### Table of calculated mean nearest-neighbour distance and band gap for sheets that contain zirconium

The table lists the calculated mean nearest-neighbour distance and band gap of 10 sheets that contain zirconium. All values were obtained with GFN1-xTB in tblite.

```
crystal     mean nearest-neighbour distance (Å)  band gap (eV)
ZrTiWS6                                    2.42           0.00
ZrPt3SeS7                                  2.45           0.99
Zr2Pt2SeS7                                 2.47           0.67
ZrPt2Se2S4                                 2.49           0.95
ZrW2Se3S3                                  2.49           0.61
Zr2TiSe3S3                                 2.49           0.37
Zr3PtSeS7                                  2.50           0.60
ZrTi2SnSe8                                 2.52           0.00
Zr3TiSe8                                   2.60           0.00
Zr3Se5S                                    2.62           0.70
```

A mean band gap of 0.09 eV is obtained for the 4 crystals that contain titanium, compared with 0.75 eV for the rest. When the crystals are compared by band gap, no consistent trend in the mean nearest-neighbour distance is observed.